Crystals that contain germanium: effective hole mass and mean nearest-neighbour distance

The following table contains calculated values of effective hole mass and mean nearest-neighbour distance for 9 crystals that contain germanium. The calculations were carried out in GPAW 26.7.0 with PBE. It should be kept in mind that the mean atomic mass follows from the formula and is not a result of the calculations.

```
crystal             hole mass (mₑ)  mean nearest-neighbour distance (Å)  mean atomic mass (u)
Si3GeO8 (Immm)                1.31                               1.7954                    24
Si2GeN4 (P2_1/m)              1.14                               1.7629                    26
Si2GeC3 (P6_3mc)              0.57                               1.9089                    27
GeSiC2 (P3m1)                 0.52                               1.9304                    31
TiGe3O8 (Cmmm)                1.22                               1.8982                    33
HfSi4GeC6 (P3m1)              0.64                               1.9284                    36
ZrHfSiGeO8 (I-4m2)            2.90                               1.7834                    42
Si2Ge (C2/c)                  0.20                               2.3803                    43
Si7Ge5 (P3m1)                 0.15                               2.4048                    47
```

The effective hole mass ranges from 0.15 mₑ for Si7Ge5 to 2.90 mₑ for ZrHfSiGeO8. As a rule, crystals with a larger mean nearest-neighbour distance are seen to have a smaller effective hole mass, although there are exceptions. An exception to this tendency is formed by Si3GeO8 and Si2GeN4. The mean nearest-neighbour distance of Si3GeO8 is larger (1.7954 Å against 1.7629 Å), yet its effective hole mass (1.31 mₑ) is larger than that of Si2GeN4 (1.14 mₑ). The table can be split into the 3 crystals that contain oxygen and the rest. The mean effective hole mass is 1.81 mₑ for the first group and 0.54 mₑ for the second.